**Indium vacancies in crystals that contain nitrogen: outward shift of the neighbours, gap between filled and empty levels and maximum shift of a host atom**

Below are the outward shift of the neighbours, gap between filled and empty levels and maximum shift of a host atom of 7 indium vacancies in crystals that contain nitrogen. Each value comes from an r2SCAN calculation carried out in VASP.

| crystal | crystal structure | defect | mean outward shift of neighbours (Å) | gap between filled and empty levels (eV) | max. shift of a host atom (Å) |
|---|---|---|---|---|---|
| Sc3InN4 | I4/mmm | In vacancy, cell of 31 atoms | 0.1 | 0.0 | 0.084 |
| YSc2InN4 | R-3m | In vacancy, cell of 31 atoms | 0.1 | 0.0 | 0.116 |
| Sc3AlIn2N6 | P4mm | In vacancy (site 2 of 2), cell of 47 atoms | 0.0 | 0.0 | 0.136 |
| AlGa3In4N8 | P3m1 | In vacancy (site 2 of 4), cell of 47 atoms | 0.1 | 0.0 | 0.137 |
| ScAl2InN4 | P3m1 | In vacancy, cell of 31 atoms | 0.1 | 0.2 | 0.166 |
| AlIn5N6 | P3m1 | In vacancy (site 1 of 5), cell of 35 atoms | 0.2 | 0.1 | 0.213 |
| AlIn2N3 | Cm | In vacancy (site 2 of 4), cell of 35 atoms | 0.2 | 0.1 | 0.298 |

Of the crystals in the table, the In vacancy in AlIn2N3 has the largest maximum shift of a host atom, at 0.298 Å, while the In vacancy in Sc3InN4 has the smallest, at 0.084 Å. Crystals with a larger gap between filled and empty levels tend to have a larger maximum shift of a host atom as well. One exception is the In vacancy in ScAl2InN4, which has a larger gap between filled and empty levels than the In vacancy in AlIn2N3 (0.2 eV against 0.1 eV) but a smaller maximum shift of a host atom (0.166 Å against 0.298 Å). The mean maximum shift of a host atom is 0.126 Å for the 4 crystals that contain scandium and 0.216 Å for those that do not.